Films that contain sulfur: electron affinity and minimum direct gap

For 11 films that contain sulfur the calculated electron affinity and minimum direct gap are given below. The calculations used LDA and were run in CP2K 2026.2. The structures used here come from earlier relaxations with PBEsol.

| crystal | crystal structure | film | electron affinity (eV) | minimum direct gap (eV) |
|---|---|---|---|---|
| Zn3Hg2TeS4(11-20) | – | 8 Å, Te at the surface | 4.08 | 1.5 |
| CaZrS3(010) | Pnma | 7.4 Å | 4.39 | 1.3 |
| ZrSO(001) | P2_13 | 5.7 Å | 3.54 | 2.4 |
| Zn2SeS(10-10) | P6_3mc | 6.7 Å | 3.98 | 1.7 |
| Zn3Cd2Se2S3(11-20) | R3m | 8.0 Å | 4.16 | 1.9 |
| Pb5Te2Se2S(010) | R3m | 8.8 Å | 4.06 | 1.0 |
| Hg5Si2Ge3S5(11-20) | – | 9 Å, Si at the surface | 4.83 | 0.9 |
| CdHg2S3(11-20) | P3m1 | 4.2 Å | 4.31 | 1.5 |
| MgCdSeS(11-20) | R3m | 4.2 Å | 3.79 | 2.6 |
| ZnS(10-10) | P6_3mc | 4.4 Å | 4.26 | 0.6 |
| Zn5Se2S3(100) | C2 | 17.3 Å | 4.50 | 1.2 |

On the whole, the minimum direct gap falls as the electron affinity rises: where the electron affinity is larger, the minimum direct gap is mostly smaller. CdHg2S3(11-20) and Pb5Te2Se2S(010) go against this tendency. CdHg2S3(11-20) has the larger electron affinity (4.31 eV against 4.06 eV), yet its minimum direct gap is larger (1.5 eV against 1.0 eV).

Zn5Se2S3(100) likewise does not follow the pattern when set beside ZnS(10-10). With 4.50 eV against 4.26 eV, its electron affinity is larger, while its minimum direct gap is larger: 1.2 eV for Zn5Se2S3(100) and 0.6 eV for ZnS(10-10). Hg5Si2Ge3S5(11-20) has the largest electron affinity here, at 4.83 eV, and ZrSO(001) the smallest, at 3.54 eV. A pair close in electron affinity but not in minimum direct gap is CdHg2S3(11-20) and ZnS(10-10): electron affinity 4.31 eV and 4.26 eV, minimum direct gap 1.5 eV and 0.6 eV. The mean electron affinity is 4.41 eV for the 3 crystals that contain mercury and 4.08 eV for the rest.